Mean nearest-neighbour distance and surface energy for a set of films that contain lead

Below are 10 films that contain lead with their mean nearest-neighbour distance and surface energy, all calculated with PET-OMat-S using UPET.

| crystal | crystal structure | film | mean nearest-neighbour distance (Å) | surface energy (J/m²) |
|---|---|---|---|---|
| WPbO4(001) | I4_1/a | 6.1 Å | 1.941 | 0.2 |
| SiGe3SnPb2C(010) | Amm2 | 12.4 Å | 2.382 | 0.6 |
| Au2PbP2(110) | Cmcm | 6.4 Å | 2.418 | 0.3 |
| Na2Au2GePb(010) | Cm | 9.3 Å | 2.760 | 0.4 |
| RhPb2(101) | I4/mcm | 4.4 Å | 2.769 | 0.6 |
| Pb3SeS2(110) | I4/mmm | 11.9 Å | 2.790 | 0.1 |
| Sn4PbSe5(100) | I4/mmm | 8.5 Å | 2.826 | 0.2 |
| Ca2Au2Pb(100) | P4/mbm | 4.0 Å | 3.067 | 0.7 |
| CsPbBr3(100) | I4/mcm | 16.6 Å | 3.084 | 0.1 |
| La3Pb7(010) | Cmmm | 13.0 Å | 3.367 | 0.5 |

Of these, La3Pb7(010) has the largest mean nearest-neighbour distance (3.367 Å) and WPbO4(001) the smallest mean nearest-neighbour distance (1.941 Å). Sorting by surface energy does not sort the crystals by mean nearest-neighbour distance in any clear way.